## Results for crystals of space group P6_3/mmc: band gaps

We computed band gaps with GLLB-SC in GPAW 26.7.0 for 14 crystals of space group P6_3/mmc, and the table gives the results. The geometries come from an earlier relaxation with PBEsol. The mean atomic mass simply comes from the formula and is not an output of the calculations.

| crystal | mean atomic mass (u) | band gap (eV) |
|---|---|---|
| BaPbO3 | 79 | 2.781 |
| SrBrF | 62 | 8.699 |
| ScBiO3 | 60 | 3.330 |
| Li3Bi | 57 | 1.139 |
| Na3Sb | 48 | 1.937 |
| BaTiO3 | 47 | 3.524 |
| GaInO3 | 47 | 3.563 |
| GaCuO2 | 41 | 2.106 |
| AlInO3 | 38 | 4.664 |
| NaNbO2 | 37 | 2.456 |
| ScN | 29 | 1.854 |
| KO | 28 | 5.276 |
| TiO2 | 27 | 5.764 |
| Na2S | 26 | 4.521 |

The band gap runs from 1.139 eV for Li3Bi up to 8.699 eV for SrBrF. Knowing the mean atomic mass of a crystal here tells you little about its band gap.